Calculated values only: Poisson's ratio and shear modulus of 12 crystals that contain zirconium, obtained with VASP at the PBE+D3(BJ) level.

| crystal | structure | Poisson's ratio | shear modulus (GPa) |
|---|---|---|---|
| ZrHfSe4 | P-3m1 | 0.21 | 27 |
| Zr2HfSe6 | P-31m | 0.21 | 27 |
| ZrSe2 | Pa-3 | 0.36 | 27 |
| ZrIN | Pmmn | 0.22 | 27 |
| ZrBrN | Pmmn | 0.21 | 28 |
| Zr2BrN2Cl | R3m | 0.30 | 25 |
| ZrHfSn2Se4S4 | C2/m | 0.27 | 19 |
| ZrPtS4 | C2/m | 0.28 | 20 |
| ZrO2 | CdI2 type | 0.26 | 38 |
| ZrHf2Se6 | P-31m | 0.20 | 27 |
| ZrTeSe | P3m1 | 0.20 | 24 |
| ZrHf2TiS8 | P2/m | 0.21 | 30 |

Plotted against each other, Poisson's ratio and shear modulus show no clear pattern for these crystals.